Using MS2 as implemented in VASP, the band gaps of 13 crystals of three elements were calculated. The results are shown below. Structural relaxation had been done earlier, with r2SCAN. The mean atomic mass is included for comparison. It follows from the formula and was not calculated.

| crystal | structure | band gap (eV) | mean atomic mass (u) |
|---|---|---|---|
| Hf3Mo3Sn2 | R32 | 0.000 | 132.6 |
| Pt3IrSi4 | Cm | 0.000 | 111.2 |
| InPd2P | Pmn2_1 | 0.000 | 89.7 |
| Rb5Cd2As3 | I4/mmm | 0.000 | 87.7 |
| In2AsP | P-4m2 | 0.438 | 83.9 |
| TaNO | P2_1/c | 2.058 | 70.3 |
| AlBiO3 | R3c | 2.969 | 56.8 |
| ZrMo2N3 | Immm | 0.000 | 54.2 |
| W3MoO12 | P4/mmm | 0.360 | 52.5 |
| LaNbO4 | P-4m2 | 1.659 | 49.3 |
| MnSeO3 | Pnma | 1.997 | 36.4 |
| NiSi3P4 | I-42m | 0.576 | 33.4 |
| Mg6ZnO7 | R-3m | 3.776 | 23.1 |

Among the 6 crystals that contain oxygen, the band gap averages 2.136 eV, while the others average 0.145 eV. The mean atomic mass and the band gap tend to move in opposite directions: a higher mean atomic mass usually comes with a smaller band gap. Not every pair follows the pattern. For AlBiO3 and NiSi3P4, the mean atomic masses are 56.8 u and 33.4 u, so AlBiO3 has the higher mean atomic mass, yet the band gaps are 2.969 eV and 0.576 eV, and the band gap of AlBiO3 is the larger one.